# Volume per atom and effective electron mass of crystals that contain strontium

The table below lists the volume per atom and effective electron mass of 11 crystals that contain strontium, as calculated with PBEsol in GPAW.

```
crystal        structure  volume per atom (Å³)  electron mass (mₑ)
Sr2HfTiO6           Pmm2                  13.0               1.490
Sr2NbAlO6           I4/m                  11.7               0.872
BaSrZr2O6           Imm2                  14.1               0.646
SrF2            fluorite                  16.0               0.505
BaSrSb4O12          P2/m                  15.1               0.412
SrS            rock salt                  26.7               0.405
Sr4IBr7               Cm                  37.9               0.332
SrAl2SnO6          I-42m                  10.4               0.309
Sr3Ga3Si2GeH3         R3                  18.4               0.278
SrAl2SnO6            R32                  10.5               0.257
SrCdAsF           P4/nmm                  20.5               0.160
```

Sr4IBr7 is found to have the largest volume per atom in the table (37.9 Å³), while SrAl2SnO6 (I-42m) has the smallest (10.4 Å³). The values of the volume per atom and of the effective electron mass show no evident relation to each other in this table.